# Crystals that contain antimony and their calculated formation energy and density of states near the Fermi level

GPAW calculations at the PBEsol level were carried out for 12 crystals that contain antimony, and the resulting formation energy and density of states near the Fermi level are tabulated below. The mean atomic mass given in the table is derived from the formula, not from the calculations.

| crystal | mean atomic mass (u) | formation energy (eV/atom) | DOS within 0.2 eV of the Fermi level (states/eV per atom) |
|---|---|---|---|
| Ag3Pd3Sb2 (I-4m2) | 110.80 | −0.195 | 0.493 |
| SrHfNi2Sb2 (R3m) | 104.50 | −0.671 | 0.225 |
| GaIn2BSb4 (Pm) | 99.65 | 0.122 | 0.060 |
| InCd2SbO2 (I4/mmm) | 82.23 | −0.590 | 0.138 |
| AlGa2InSbAs3 (Pmm2) | 78.47 | −0.243 | 0.014 |
| Li2BiSbS6 (R-3) | 53.70 | −0.305 | 0.668 |
| AuHgPbSb2 (Cm) | 169.66 | 0.026 | 0.389 |
| InSb (rock salt) | 118.29 | 0.003 | 0.613 |
| InNi2Sb (P2_1) | 88.49 | −0.052 | 0.494 |
| AuSbTe2 (R3m) | 143.48 | −0.077 | 0.572 |
| La2AgAuSb4 (P-4m2) | 133.71 | −0.801 | 0.278 |
| MgMnSb2 (P4/nmm) | 80.69 | −0.017 | 0.546 |

The density of states near the Fermi level ranges from 0.014 states/eV per atom for AlGa2InSbAs3 to 0.668 states/eV per atom for Li2BiSbS6. For these crystals, the density of states near the Fermi level cannot be judged from the formation energy, as no clear trend is seen. It cannot be concluded from calculations of this kind that all of these crystals can be made. Some exist only on paper.